This table contains 8 films with (100) faces and their minimum direct gap, ionisation energy and electron affinity, each calculated with PBEsol in VASP.

\begin{tabular}{lrrrrr}
\hline
crystal & crystal structure & film & minimum direct gap (eV) & ionisation energy (eV) & electron affinity (eV) \\
\hline
CdSO4(100) & Pmn2\_1 & 9.8 Å & 3.3 & 7.667 & 4.75 \\
MgGeO3(100) & – & 11 Å, O at the surface & 2.0 & 6.611 & 4.59 \\
In5P3N2(100) & Imm2 & 7.8 Å & 1.0 & 5.244 & 4.38 \\
In3As2N(100) & Imm2 & 6.0 Å & 0.8 & 5.022 & 4.38 \\
Ga3In3As5P(100) & – & 12 Å, P at the surface & 0.9 & 5.089 & 4.17 \\
TaNbO5(100) & Pmn2\_1 & 9.6 Å & 2.1 & 6.201 & 4.09 \\
Al6AsP4N(100) & – & 8 Å, N at the surface & 1.5 & 5.303 & 4.04 \\
KAgTe(100) & P4/nmm & 7.1 Å & 1.1 & 3.696 & 2.60 \\
\hline
\end{tabular}

CdSO4(100) shows the largest minimum direct gap, 3.3 eV, while In3As2N(100) shows the smallest minimum direct gap, 0.8 eV. The ionisation energy is mostly higher where the minimum direct gap is larger, though not in every case. The tendency does not hold for KAgTe(100) and Ga3In3As5P(100). The minimum direct gap of KAgTe(100) is larger, 1.1 eV against 0.9 eV, but its ionisation energy, 3.696 eV, is lower than that of Ga3In3As5P(100), 5.089 eV. Crystals that contain oxygen, 3 in number, average a minimum direct gap of 2.5 eV. The rest average 1.1 eV.